### Films that contain silicon compared by ionisation energy, electron affinity and band gap

The following 8 films that contain silicon were calculated with HSE06@PBE, using GPAW. For each crystal the table shows the ionisation energy, electron affinity and band gap. We took the structures as relaxed with PBEsol and did not relax them again.

```
crystal        crystal structure              film  ionisation energy (eV)  electron affinity (eV)  band gap (eV)
Si2Ge3Sn(010)               Imm2  18.2 Å, H-capped                     4.4                   3.394           1.04
Y2Si2O7(010)              P2_1/c            10.8 Å                     7.8                   1.928           5.90
HfSiC2(11-20)               P3m1             8.2 Å                     4.0                   2.875           1.14
Si5Ge(11-20)                P3m1   7.8 Å, H-capped                     5.1                   3.238           1.85
SiGe3(10-10)              P6_3mc  13.7 Å, H-capped                     4.7                   3.419           1.25
Si4GeSn(010)                Imm2   6.0 Å, H-capped                     4.9                   3.172           1.76
ZnSiN2(100)               Pna2_1             5.2 Å                     6.5                   2.898           3.63
ZnSiO3(100)                 C2/m            11.8 Å                     7.8                   4.472           3.31
```

The ionisation energy and the band gap tend to go together in this table: a higher ionisation energy usually comes with a larger band gap. Compare Si2Ge3Sn(010) with HfSiC2(11-20). Although Si2Ge3Sn(010) has the higher ionisation energy (4.4 eV versus 4.0 eV), its band gap of 1.04 eV is smaller than the 1.14 eV of HfSiC2(11-20). The band gap ranges from 1.04 eV for Si2Ge3Sn(010) to 5.90 eV for Y2Si2O7(010).